## Sheets that contain bromine: maximum atomic spin moment and mean nearest-neighbour distance

The table lists maximum atomic spin moment and mean nearest-neighbour distance for 8 sheets that contain bromine, calculated with PBE in Quantum ESPRESSO 7.5.

| crystal | max. spin moment of an atom (μB) | mean nearest-neighbour distance (Å) |
|---|---|---|
| CrBr3 | 2.834 | 2.52 |
| Cr3CoS4Br4 | 2.682 | 2.38 |
| CrCo3S4Br4 | 2.559 | 2.32 |
| CrBrO | 2.441 | 2.16 |
| V3CrBr4O4 | 2.532 | 2.15 |
| VCrBr2O2 | 2.475 | 2.15 |
| VBrO | 1.520 | 2.15 |
| VCr3Br4O4 | 2.470 | 2.15 |

Crystals with a larger mean nearest-neighbour distance mostly have a larger maximum atomic spin moment as well. Compare CrBrO with V3CrBr4O4. With 2.16 Å, CrBrO has the larger mean nearest-neighbour distance (against 2.15 Å), yet its maximum atomic spin moment of 2.441 μB is smaller than the 2.532 μB of V3CrBr4O4.